The table lists effective hole mass and band gap for 13 crystals of four elements, calculated with LDA in VASP. The geometries were taken from a previous relaxation with r2SCAN.

```
crystal      structure  hole mass (mₑ)  band gap (eV)
Cs2BiSbO4           C2           3.736            2.2
BeCd4Te3Se2         Cm           0.161            0.4
TaNbAg2O6          R-3           1.689            1.4
Cu2B2SeS3           C2           0.460            1.5
SrTiAl2O6          R32           1.302            1.9
KLaZr2O6          Amm2           1.384            3.1
AlGa3In2N6        P31m           0.395            1.3
Al5GaAs2P4          Cm           0.337            1.4
Sc2SnPbO6           R3           2.640            2.3
Sc2AlGaN4          I-4           2.619            2.6
ZnGa2SnN4        I-42m           0.237            0.7
K2BiSbO4            C2           1.558            1.7
Ti2SiGeO8         Imm2           1.587            1.3
```

Cs2BiSbO4 has the largest effective hole mass, at 3.736 mₑ. BeCd4Te3Se2 has the smallest, at 0.161 mₑ. Crystals with a larger band gap tend to have a larger effective hole mass as well.

Compared with Ti2SiGeO8, Cu2B2SeS3 has a larger band gap (1.5 eV against 1.3 eV) but a smaller effective hole mass (0.460 mₑ against 1.587 mₑ), contrary to the tendency. Averaged over the 7 entries that contain oxygen, the effective hole mass is 1.985 mₑ, compared with 0.702 mₑ for the rest. Whether each of these crystals can actually be made is not established by calculations of this kind, and some are known only on paper.